## Exercise: band gap and effective hole mass of crystals that contain yttrium

This exercise uses calculated data for 6 crystals that contain yttrium. The table gives band gap and effective hole mass, obtained with r2SCAN in GPAW. The geometries used here come from an earlier relaxation with PBEsol. The calculations do not produce the mean atomic mass. That value is fixed by the composition of each crystal.

| crystal | structure | band gap (eV) | mean atomic mass (u) | hole mass (mₑ) |
|---|---|---|---|---|
| YTaO4 | I-4m2 | 3.06 | 56 | 2.812 |
| YAlN2 | P3m1 | 2.28 | 36 | 1.953 |
| Y2AlGa3In2O12 | R3 | 3.31 | 42 | 1.944 |
| Y3TaO7 | C222_1 | 4.01 | 51 | 1.894 |
| YAlO3 | P6_3/mmc | 4.43 | 33 | 1.204 |
| YScGaN3 | P3m1 | 1.19 | 41 | 0.680 |

Look at the column for the band gap. Its largest entry, 4.43 eV, is that of YAlO3. Its smallest entry, 1.19 eV, is that of YScGaN3. Now we compare the band gap with the effective hole mass. In this table, no clear relation between them can be seen.